### Crystals of three elements compared by shear modulus, band gap, mean nearest-neighbour distance and elastic constant C11

All values in the table are calculated. They cover the shear modulus, band gap, mean nearest-neighbour distance and elastic constant C11 of 10 crystals of three elements and come from PW91 runs in SIESTA.

| crystal | structure | shear modulus (GPa) | band gap (eV) | mean nearest-neighbour distance (Å) | C11 (GPa) |
|---|---|---|---|---|---|
| NbMoN2 | P-6m2 | 142.6 | 0.000 | 2.193 | 564 |
| PbTiO3 | cubic perovskite | 94.6 | 1.648 | 2.146 | 297 |
| HfPbO3 | cubic perovskite | 86.1 | 2.368 | 2.250 | 322 |
| LiNbO3 | R-3 | 39.7 | 3.816 | 1.955 | 209 |
| KMgP | P4/nmm | 20.9 | 1.692 | 2.916 | 76 |
| Li2MgPb | P6_3/mmc | 20.2 | 0.000 | 2.885 | 72 |
| CsHgF3 | cubic perovskite | 16.9 | 1.131 | 2.515 | 94 |
| NaBiTe2 | R-3m | 16.9 | 1.094 | 3.208 | 57 |
| Hg2SeS | R3m | 12.9 | 0.000 | 2.625 | 73 |
| KAgCl2 | P-3m1 | 6.6 | 2.755 | 2.918 | 38 |

In most cases a crystal with a higher shear modulus also has a higher elastic constant C11. The tendency does not hold for Li2MgPb against CsHgF3: the shear modulus is higher for Li2MgPb (20.2 GPa against 16.9 GPa), whereas its elastic constant C11 is lower (72 GPa against 94 GPa).

NbMoN2 has the highest shear modulus in the table (142.6 GPa), and KAgCl2 the lowest shear modulus (6.6 GPa). The mean shear modulus is 73.5 GPa for the 3 crystals that contain oxygen and 33.9 GPa for the others.